Point defects in crystals that contain cadmium: calculated maximum shift of a host atom and gap between filled and empty levels

Covered here: 17 point defects in crystals that contain cadmium, each with its maximum shift of a host atom and gap between filled and empty levels as calculated by PBE in the unnamed code.

| crystal | crystal structure | defect | max. shift of a host atom (Å) | gap between filled and empty levels (eV) |
|---|---|---|---|---|
| Cd2Hg2Te3Se | R3m | Cd vacancy (next to 4 Te), cell of 31 atoms | 0.30 | 0.00 |
| ScInCdO4 | R3m | In vacancy, cell of 27 atoms | 0.35 | 0.00 |
| Cd4Hg2Se5S | Cm | Cd vacancy (site 1 of 4), cell of 35 atoms | 0.25 | 0.00 |
| CdCu2GeSe4 | I-42m | Ge-on-Cd antisite, cell of 32 atoms | 0.02 | 0.00 |
| Ga2CdSe4 | I-4 | Ga vacancy (site 1 of 2), cell of 34 atoms | 0.81 | 0.00 |
| Li2Mn3CdO8 | R-3m | Mn vacancy, cell of 27 atoms | 0.39 | 0.00 |
| CdTe | zinc blende | Te interstitial, cell of 33 atoms | 1.45 | 0.39 |
| MgCd3HgTe5 | Imm2 | Te-on-Cd antisite (site 2 of 3), cell of 30 atoms | 0.32 | 0.57 |
| ZnCdTeSe | R3m | Te-on-Se antisite, cell of 28 atoms | 0.14 | 0.70 |
| CdS | I-4m2 | O interstitial, +2% biaxial strain in the (001) plane, cell of 33 atoms | 0.44 | 0.71 |
| Cd2TeSe | P-4m2 | Te vacancy, cell of 31 atoms | 0.85 | 0.89 |
| Zn3Cd3TeSe3S2 | P31m | Te-on-Se antisite, cell of 36 atoms | 0.16 | 0.90 |
| MgZnCdTe3 | P3m1 | Zn-on-Cd antisite, cell of 24 atoms | 0.15 | 1.00 |
| Zn4Cd2Te3S3 | Cm | Te vacancy (site 1 of 3), cell of 35 atoms | 1.21 | 1.07 |
| HfCdO3 | Cm | O vacancy (site 3 of 6), cell of 29 atoms | 1.15 | 1.12 |
| MgCdSe2 | R3m | Cd-on-Mg antisite, cell of 28 atoms | 0.08 | 1.19 |
| ZnCd2Se2S | I-4m2 | Se vacancy, cell of 29 atoms | 0.72 | 1.21 |

Crystals that contain zinc, 5 in all, reach a mean gap between filled and empty levels of 0.98 eV. The remaining ones come to 0.41 eV. Comparing maximum shift of a host atom with gap between filled and empty levels across the entries reveals no clear pattern.